Calculations with PBEsol, run in the unnamed plane-wave code, supply the mean nearest-neighbour distance, formation energy and bulk modulus of the 9 crystals that contain nickel in the table.

```
crystal,mean nearest-neighbour distance (Å),formation energy (eV/atom),bulk modulus (GPa)
Mg2CoNi4RhC2 (I4/mmm),2.0465,-0.18,203
Zn6Ni5Au (Pmmm),2.5085,-0.25,167
Mg3Ni3As4 (P-43m),2.4292,-0.29,89
HfNi2MoSi8 (P2/m),2.3534,-0.32,153
NiPd2Si6 (I4/mmm),2.4140,-0.34,146
NiRu3Si8 (Pm-3m),2.3409,-0.38,173
NiIr2Si6 (I4/mmm),2.3977,-0.54,185
Al4Ni3Ru (Im-3m),2.5071,-0.68,185
Na2AlNiF7 (Imma),1.9355,-2.78,69
```

In this set, the bulk modulus does not follow the formation energy in any recognizable way. At the top of the range in bulk modulus stands Mg2CoNi4RhC2 with 203 GPa. At the bottom stands Na2AlNiF7 with 69 GPa.